# Calculated maximum atomic spin moment and density of states near the Fermi level for nickel-doped crystals

Let us work through a set of 9 nickel-doped crystals. Their maximum atomic spin moment and density of states near the Fermi level were calculated with the unnamed code at the r2SCAN level and are listed below.

| crystal | crystal structure | defect | max. spin moment of an atom (μB) | DOS within 0.4 eV of the Fermi level (states/eV per atom) |
|---|---|---|---|---|
| Co2B | I4/mcm | Ni-doped, cell of 24 atoms | 1.512 | 0.670 |
| Co | fcc | Ni-doped, cell of 27 atoms | 1.975 | 0.770 |
| CuRh2Si | Heusler | Ni-doped, cell of 32 atoms | 0.952 | 0.447 |
| GaFeCo2 | Heusler | Ni-doped, cell of 32 atoms | 2.995 | 0.371 |
| Fe | hcp | Ni-doped, cell of 36 atoms | 2.878 | 0.939 |
| LiOsO3 | R-3c | Ni-doped, cell of 40 atoms | 1.453 | 0.377 |
| MnCo2Ge | Heusler | Ni-doped, cell of 32 atoms | 3.322 | 0.337 |
| Rh3Se8 | R-3 | Ni-doped, cell of 33 atoms | 1.121 | 0.259 |
| CuPd | CsCl type | Ni-doped, cell of 32 atoms | 0.708 | 0.909 |

The maximum atomic spin moment and the density of states near the Fermi level do not seem to follow each other here in any clear way.